For 16 crystals of space group P-6m2, I calculated volume per atom and density with PBE in VASP 6.6.1, and the table collects them. Keep in mind that the mean atomic mass is simply worked out from the formula.

| crystal | volume per atom (Å³) | mean atomic mass (u) | density (g/cm³) |
|---|---|---|---|
| MnB5 | 9.54 | 18 | 3.16 |
| ZrTi3N4 | 10.25 | 36 | 5.89 |
| Al2O3 | 11.47 | 20 | 2.95 |
| NbAl2N3 | 12.52 | 31 | 4.17 |
| Sc2GaN2 | 14.05 | 38 | 4.44 |
| Ru3Mo2 | 14.58 | 99 | 11.28 |
| Sc2SiF2 | 15.30 | 31 | 3.39 |
| B2Te | 15.34 | 50 | 5.38 |
| Hf3Si2N | 16.12 | 101 | 10.40 |
| Mg3BeS | 19.50 | 23 | 1.94 |
| ScGa5S | 24.95 | 61 | 4.05 |
| Sb2Te2O3 | 24.95 | 78 | 5.20 |
| GaSb5 | 26.26 | 113 | 7.15 |
| La2O | 27.41 | 98 | 5.93 |
| Ag3Sb2 | 28.19 | 113 | 6.68 |
| K5Au | 69.64 | 65 | 1.56 |

Of all entries, K5Au shows the largest volume per atom, 69.64 Å³, and MnB5 the smallest, 9.54 Å³. In general, a larger volume per atom comes with a higher mean atomic mass in this table. An exception shows up with Mg3BeS, whose volume per atom of 19.50 Å³ is larger than that of Sc2GaN2 (14.05 Å³). Its mean atomic mass, 23 u, is nonetheless lower than the 38 u of Sc2GaN2.